## A table of minimum direct gaps for crystals of space group Immm

We calculated the minimum direct gaps of 9 crystals of space group Immm using LDA as implemented in FLEUR MaX-R8.1. The table below collects the values. The atomic positions and cells came from an earlier relaxation with PBE. The mean atomic mass in the table was not a result of the calculations. It followed directly from the chemical formula.

| crystal | mean atomic mass (u) | minimum direct gap (eV) |
|---|---|---|
| Lu2In3N5 | 76 | 0.31 |
| Pb5SeS4 | 124 | 0.33 |
| Li2PdSe2 | 56 | 0.82 |
| Sc2AlN3 | 26 | 1.52 |
| Sc2InN3 | 41 | 1.53 |
| Li2PdO2 | 30 | 1.60 |
| Sc2GaN3 | 34 | 1.62 |
| Na4AgCl5 | 38 | 2.73 |
| Mg3Zn2O5 | 28 | 2.74 |

The minimum direct gap ranged from 0.31 eV for Lu2In3N5 to 2.74 eV for Mg3Zn2O5. Where the minimum direct gap was larger, the mean atomic mass was usually lower. The tendency did not hold for Na4AgCl5 and Sc2AlN3. Although Na4AgCl5 had the larger minimum direct gap, 2.73 eV against 1.52 eV, its mean atomic mass was higher (38 u against 26 u). Down the group, the minimum direct gap followed no single direction, as the series Sc2AlN3 1.52 eV, Sc2GaN3 1.62 eV, Sc2InN3 1.53 eV shows.